**Calculated maximum atomic spin moments for crystals of three elements**

We calculated the maximum atomic spin moments of 12 crystals of three elements with r2SCAN, using the unnamed code. The results are listed below. Mean atomic masses need no calculation of the kind above. They are read off the chemical formula.

```
crystal            mean atomic mass (u)  max. spin moment of an atom (μB)
Mn4SiGe3 (R3)                      58.2                               2.6
Mg5Cu2O7 (C2/m)                    25.8                               0.6
NbVO4 (I4_1md)                     34.6                               1.5
HfVO4 (Cmmm)                       48.9                               0.8
ScFeO3 (R-3c)                      29.8                               3.9
GdTaO4 (P2/c)                      67.0                               6.9
La2NiSe4 (I4/mmm)                  93.2                               1.1
Co3Rh2Ir (Cm)                      95.8                               2.2
TiFeO3 (R-3)                       30.3                               3.5
Ti2Al5Ag (Amm2)                    42.3                               0.4
Ti3Cr2N5 (C2/m)                    31.8                               2.2
TaVC2 (P3m1)                       64.0                               0.6
```

Knowing the mean atomic mass of a crystal in this table tells little about its maximum atomic spin moment. GdTaO4 has the largest maximum atomic spin moment in the table, 6.9 μB, and Ti2Al5Ag has the smallest maximum atomic spin moment, 0.4 μB.